# Crystals of two elements, calculated volume per atom and degree of spin polarisation near the Fermi level

The table lists volume per atom and degree of spin polarisation near the Fermi level for 7 crystals of two elements, calculated with PBE in the unnamed code. Mean atomic mass is not a calculated result. It follows from the formula.

| crystal | structure | mean atomic mass (u) | volume per atom (Å³) | degree of spin polarisation (%) |
|---|---|---|---|---|
| Ni5Pt | C2/m | 81 | 11.8 | 79.5 |
| FeB | Cmcm | 33 | 8.0 | 41.6 |
| Cd4Co3 | C2/m | 89 | 17.1 | 18.2 |
| Fe5Pt | Cmmm | 79 | 12.6 | 49.8 |
| NdB6 | Pm-3m | 30 | 10.1 | 91.6 |
| NiPd | R-3m | 83 | 13.4 | 82.6 |
| Ni2O3 | R-3c | 33 | 9.1 | 12.0 |

Between mean atomic mass and degree of spin polarisation near the Fermi level the table shows no evident link. Degree of spin polarisation near the Fermi level is highest for NdB6 (91.6 %) and lowest for Ni2O3 (12.0 %).